Calculated effective electron mass and minimum direct gap across crystals that contain chlorine

Listed below are 6 crystals that contain chlorine with their effective electron mass and minimum direct gap, all calculated with LDA in PySCF 2.15.1. Relaxation of the structures had been done with PBEsol ahead of these runs.

| crystal | electron mass (mₑ) | minimum direct gap (eV) |
|---|---|---|
| Cs2AgSbCl6 (Fm-3m) | 0.3 | 2.15 |
| BaCl2 (Pnma) | 0.9 | 5.12 |
| Cs2AgAsCl6 (Fm-3m) | 0.3 | 2.15 |
| Cs2AgPCl6 (Fm-3m) | 0.3 | 1.85 |
| Cs2LaAgCl6 (Fm-3m) | 0.4 | 3.75 |
| Cs2AgBiCl6 (Fm-3m) | 0.4 | 2.48 |

Sorting by minimum direct gap shows a tendency: the larger the minimum direct gap, the larger the effective electron mass, with some departures. BaCl2 has the largest minimum direct gap in the table, at 5.12 eV, and Cs2AgPCl6 the smallest, at 1.85 eV. Calculations of this kind do not show whether all of these crystals can be made. Some exist only on paper.